Young's modulus and volume per atom, calculated for crystals that contain vanadium

For 6 crystals that contain vanadium, Young's modulus and volume per atom were calculated with HSE06 in the unnamed plane-wave code, and the table gives the results.

<table>
<tr><th>crystal</th><th>structure</th><th>Young's modulus (GPa)</th><th>volume per atom (Å³)</th></tr>
<tr><td>V2In</td><td>I4/mmm</td><td>237</td><td>15.720</td></tr>
<tr><td>VRuGe</td><td>P-6m2</td><td>197</td><td>13.724</td></tr>
<tr><td>VMoSi2Ge2</td><td>Aem2</td><td>350</td><td>13.700</td></tr>
<tr><td>VMoSi4</td><td>C2/m</td><td>391</td><td>12.852</td></tr>
<tr><td>V6CoRh</td><td>Pm-3</td><td>322</td><td>12.630</td></tr>
<tr><td>Ta2VN3</td><td>R32</td><td>647</td><td>9.967</td></tr>
</table>

Ta2VN3 has the highest Young's modulus in the table, 647 GPa. The lowest belongs to VRuGe, with 197 GPa. A higher Young's modulus tends to go with a smaller volume per atom, with some exceptions. V2In and VRuGe go against this tendency. The Young's modulus of V2In is 237 GPa and that of VRuGe is 197 GPa, but the volume per atom of V2In, 15.720 Å³, is larger than that of VRuGe, 13.724 Å³.